The following table holds calculated density of states near the Fermi level and net spin moment per atom for 12 crystals that contain chromium. The calculations used TPSS and were run in VASP 6.6.1. The crystal structures had been relaxed beforehand with PBE. Unlike the other columns, the mean atomic mass is taken from the formula, not from the calculations.

```
crystal,structure,DOS within 0.2 eV of the Fermi level (states/eV per atom),net moment per atom (μB),mean atomic mass (u)
CrCd2O4,I4/mmm,0.320,0.3,48.69
CrBrCl,P4/nmm,1.413,1.3,55.78
Na2CrO2,Immm,0.415,0.7,25.99
Cr3Fe3Ge2,P-6m2,0.766,0.7,58.60
CrHg2O4,I4/mmm,0.306,0.2,73.88
Cr2AsP,Pmn2_1,0.870,0.4,52.47
Sr2TiCrO6,P4/mmm,0.325,0.2,37.11
Mn3CrO6,R3,0.461,0.3,31.28
Pr2VCrO6,P4/mmm,0.632,0.9,48.08
Cr3Fe3Sn2,P-6m2,0.655,0.9,70.12
Ti4Cr2CN,P-3m1,0.596,0.5,40.18
CrCo2Si,Heusler,0.507,1.0,49.49
```

Crystals with a higher density of states near the Fermi level tend to have a larger net spin moment per atom as well, though not without exception. Cr2AsP and CrCo2Si go against this tendency: Cr2AsP has the higher density of states near the Fermi level of the two (0.870 states/eV per atom against 0.507 states/eV per atom), yet its net spin moment per atom, 0.4 μB, is smaller than that of CrCo2Si, 1.0 μB. Of the crystals in the table, CrBrCl has the highest density of states near the Fermi level, 1.413 states/eV per atom, and CrHg2O4 the lowest density of states near the Fermi level, 0.306 states/eV per atom. Among the crystals, 6 contain oxygen. Their densities of states near the Fermi level average 0.410 states/eV per atom, those of the others 0.801 states/eV per atom.